Lattice parameter c and Fermi velocity of crystals of space group P4/mmm that contain fluorine

Table of lattice parameter c and Fermi velocity for 7 crystals of space group P4/mmm that contain fluorine. The calculations were done in Quantum ESPRESSO 7.5 with PBE.

| crystal | c (Å) | mean Fermi velocity (×10⁵ m/s) |
|---|---|---|
| LiCuF2 | 4.1294 | 2.03 |
| CuGePF | 4.4634 | 10.67 |
| CuSnPF | 4.5204 | 11.66 |
| NaCuF2 | 4.5551 | 1.80 |
| CuPbPF | 4.6018 | 9.25 |
| CuAgF2 | 4.7330 | 1.72 |
| KCuF2 | 4.9545 | 1.56 |

The Fermi velocity of CuSnPF is highest in the table at 11.66 ×10⁵ m/s, while that of KCuF2 is lowest at 1.56 ×10⁵ m/s. On the whole, crystals with a larger lattice parameter c have a lower Fermi velocity, though not every pair follows this. CuSnPF and LiCuF2 don't fit this. The lattice parameter c of CuSnPF is larger (4.5204 Å vs. 4.1294 Å), but its Fermi velocity of 11.66 ×10⁵ m/s is higher than the 2.03 ×10⁵ m/s of LiCuF2. Splitting the table: the 3 crystals that contain phosphorus average 10.53 ×10⁵ m/s in Fermi velocity, the rest 1.78 ×10⁵ m/s. The Fermi velocity shows no steady trend down the group: CuGePF 10.67 ×10⁵ m/s, CuSnPF 11.66 ×10⁵ m/s, CuPbPF 9.25 ×10⁵ m/s. Keep in mind that these calculations say nothing about whether every crystal here can actually be made. Some exist only on paper.